For 11 crystals of space group F-43m, the effective electron mass and minimum direct gap were calculated with r2SCAN in GPAW 26.7.0. The results follow. The geometries come from an earlier relaxation with PBEsol.

| crystal | electron mass (mₑ) | minimum direct gap (eV) |
|---|---|---|
| Li5SbO | 0.19 | 1.294 |
| BaSrZrTiO6 | 0.63 | 2.889 |
| ZnTeO4 | 0.32 | 2.485 |
| Li5BiO | 0.08 | 0.603 |
| CsCaHfNbO6 | 0.54 | 2.943 |
| Li5PO | 0.21 | 1.160 |
| SnSiO4 | 0.50 | 3.757 |
| KCaZrNbO6 | 0.51 | 2.890 |
| BaSrHfTiO6 | 0.67 | 2.987 |
| TiSiO4 | 3.86 | 4.826 |
| Li5AsO | 0.15 | 0.898 |

The largest minimum direct gap in the table belongs to TiSiO4 (4.826 eV), the smallest to Li5BiO (0.603 eV). The minimum direct gap and the effective electron mass broadly increase together across the table. SnSiO4 and BaSrZrTiO6 depart from this. SnSiO4 has the larger minimum direct gap (3.757 eV against 2.889 eV), yet its effective electron mass is smaller (0.50 mₑ against 0.63 mₑ).